**Calculated transverse speed of sound, longitudinal speed of sound and c-axis product of resistivity and mean free path of crystals that contain magnesium**

The table lists the transverse speed of sound, longitudinal speed of sound and c-axis product of resistivity and mean free path of 8 crystals that contain magnesium. All values were calculated with PBEsol in the unnamed code.

```
crystal           transverse speed of sound (km/s)  longitudinal speed of sound (km/s)  c-axis product of resistivity and mean free path (×10⁻¹⁶ Ω m²)
BaMgGa (P4/nmm)                              1.876                               3.277                                                          82.170
SrMg2InSn (I4mm)                             2.479                               4.157                                                          48.560
Y3Mg2In (P-3m1)                              2.534                               4.456                                                          21.265
MgZn2Cu (P4/mmm)                             2.329                               4.490                                                          10.395
LaMg2Ge2 (P-3m1)                             2.448                               4.546                                                          15.779
MgPt2W (P4/mmm)                              2.583                               4.571                                                          11.578
MgNbPt2 (P4/mmm)                             2.678                               4.760                                                          12.449
MgZr2Ti (P4/mmm)                             2.701                               5.015                                                          14.393
```

BaMgGa has the largest c-axis product of resistivity and mean free path in the table, at 82.170 ×10⁻¹⁶ Ω m². MgZn2Cu has the smallest, at 10.395 ×10⁻¹⁶ Ω m². The table shows a tendency. The c-axis product of resistivity and mean free path mostly falls as the longitudinal speed of sound grows. MgZr2Ti and MgZn2Cu form an exception. MgZr2Ti has the higher longitudinal speed of sound of the two, with 5.015 km/s against 4.490 km/s. Its c-axis product of resistivity and mean free path, however, is larger, with 14.393 ×10⁻¹⁶ Ω m² against 10.395 ×10⁻¹⁶ Ω m².